Listed: band gap, electron affinity and ionisation energy of 8 films that contain nitrogen. All values were calculated with HSE06@PBE in GPAW. Geometries: relaxed earlier with PBEsol.

<table>
<tr><th>crystal</th><th>crystal structure</th><th>film</th><th>band gap (eV)</th><th>electron affinity (eV)</th><th>ionisation energy (eV)</th></tr>
<tr><td>ZnGeN2(010)</td><td>P2_1/c</td><td>6.4 Å</td><td>2.864</td><td>3.89</td><td>6.756</td></tr>
<tr><td>GaN(110)</td><td>zinc blende</td><td>20.7 Å</td><td>2.817</td><td>3.81</td><td>6.623</td></tr>
<tr><td>GaAl3N4(010)</td><td>Cm</td><td>7.8 Å</td><td>3.739</td><td>2.85</td><td>6.592</td></tr>
<tr><td>Na2LiN3O6(010)</td><td>Imm2</td><td>5.1 Å</td><td>4.410</td><td>1.92</td><td>6.329</td></tr>
<tr><td>GaIn2N3(110)</td><td>–</td><td>11 Å, Ga at the surface</td><td>0.934</td><td>5.35</td><td>6.280</td></tr>
<tr><td>MgSiN2(11-20)</td><td>P3m1</td><td>10.8 Å</td><td>2.988</td><td>2.50</td><td>5.486</td></tr>
<tr><td>B10As2P3N5(11-20)</td><td>–</td><td>7 Å, As at the surface</td><td>1.119</td><td>4.11</td><td>5.227</td></tr>
<tr><td>Li2ZrN2(10-11)</td><td>P-3m1</td><td>7.5 Å</td><td>2.171</td><td>1.93</td><td>4.104</td></tr>
</table>

Crystals with a larger band gap mostly have a smaller electron affinity. Against the tendency, the electron affinity of ZnGeN2(010) is larger than that of Li2ZrN2(10-11) (3.89 eV against 1.93 eV), although ZnGeN2(010) has the larger band gap (2.864 eV against 2.171 eV). Band gap: maximum for Na2LiN3O6(010) (4.410 eV), minimum for GaIn2N3(110) (0.934 eV).